In the table below are the minimum optical phonon frequency, Young's modulus, volume per atom and bulk modulus of 9 crystals of four elements. These values were not taken from elsewhere but calculated by us with PET-OMat-S in UPET.

| crystal | min. optical phonon at Γ (cm⁻¹) | Young's modulus (GPa) | volume per atom (Å³) | bulk modulus (GPa) |
|---|---|---|---|---|
| VCo2WSi2 (Pmc2_1) | 122.66 | 317.4 | 12.3 | 231.9 |
| TaMnAlRh (F-43m) | 174.86 | 297.6 | 14.2 | 209.8 |
| Al4NiRhRu2 (R-3m) | 147.48 | 274.2 | 13.1 | 186.5 |
| LaTi2PbO6 (R32) | 40.46 | 88.0 | 12.5 | 174.3 |
| FeCuAuPt (Pmm2) | 74.71 | 146.9 | 14.5 | 161.7 |
| Ti4PdPt3Si8 (Pm) | 56.26 | 113.0 | 15.8 | 130.2 |
| Cd3Cu3SeS5 (Cm) | 36.70 | 38.2 | 22.1 | 61.4 |
| LiLu2ZnIn2 (P-6m2) | -34.36 | 74.2 | 22.1 | 54.3 |
| LiAg2PS4 (I-42m) | 43.67 | 38.7 | 21.6 | 43.1 |

Among these crystals, VCo2WSi2 has the highest Young's modulus, at 317.4 GPa, while Cd3Cu3SeS5 has the lowest, at 38.2 GPa. Looking across the table, the Young's modulus and the bulk modulus mostly move together, so that a higher Young's modulus usually comes with a higher bulk modulus. This tendency does not hold everywhere. FeCuAuPt has a higher Young's modulus than LaTi2PbO6 (146.9 GPa against 88.0 GPa), yet its bulk modulus of 161.7 GPa is lower than the 174.3 GPa of LaTi2PbO6. Negative entries in this table of phonon frequencies should be read as imaginary frequencies. Their presence shows that the structure cannot remain stable in this form. These results leave open whether every one of the crystals can be produced, since some of them exist only as calculated structures.